Consider the following 9 hafnium-doped crystals. Their distance to the site's neighbours, substitution energy and change in volume per atom were calculated using MACE 0.3.16 at the MACE-MPA-0 level, and the results are given in the table.

| crystal | crystal structure | defect | mean distance to neighbours (Å) | substitution energy (eV) | change in volume (%) |
|---|---|---|---|---|---|
| NbN | NiAs type | Hf-doped, cell of 36 atoms | 2.22 | -1.31 | 0.315 |
| SrTiO3 | cubic perovskite | Hf-doped, cell of 35 atoms | 2.05 | -1.00 | 2.217 |
| ZrO2 | I4_1/amd | Hf-doped, cell of 54 atoms | 2.10 | -0.67 | -0.258 |
| TaNbN2 | Cmc2_1 | Hf-doped, cell of 32 atoms | 2.25 | -0.60 | 0.504 |
| ZrB2 | P6/mmm | Hf-doped, cell of 24 atoms | 2.55 | -0.09 | -0.531 |
| ZnS | P6_3mc | Hf-doped, cell of 32 atoms | 2.42 | -0.09 | 0.886 |
| TiMo | CsCl type | Hf-doped, cell of 32 atoms | 2.81 | 0.28 | 1.433 |
| Ti3AlC2 | P6_3/mmc | Hf-doped, cell of 48 atoms | 2.18 | 0.29 | 1.000 |
| Ta | bcc | Hf-doped, cell of 32 atoms | 2.93 | 0.45 | 0.628 |

No crystal in the table exceeds the substitution energy of Hf-doped Ta, which is 0.45 eV, and none falls below that of Hf-doped NbN, which is -1.31 eV. The distance to the site's neighbours and the substitution energy broadly rise together: the crystals with a larger distance to the site's neighbours are, for the most part, those with a higher substitution energy.

Compare Hf-doped ZrB2 with Hf-doped Ti3AlC2. The distance to the site's neighbours of Hf-doped ZrB2 is larger (2.55 Å against 2.18 Å), while its substitution energy is lower (-0.09 eV against 0.29 eV). Comparing Hf-doped NbN with Hf-doped ZrO2 gives another exception. Although Hf-doped NbN has the larger distance to the site's neighbours, at 2.22 Å against 2.10 Å, its substitution energy of -1.31 eV is lower than the -0.67 eV found for Hf-doped ZrO2. A near match in distance to the site's neighbours between Hf-doped NbN and Hf-doped TaNbN2 (2.22 Å against 2.25 Å) does not carry over to the substitution energy, which is -1.31 eV for Hf-doped NbN and -0.60 eV for Hf-doped TaNbN2.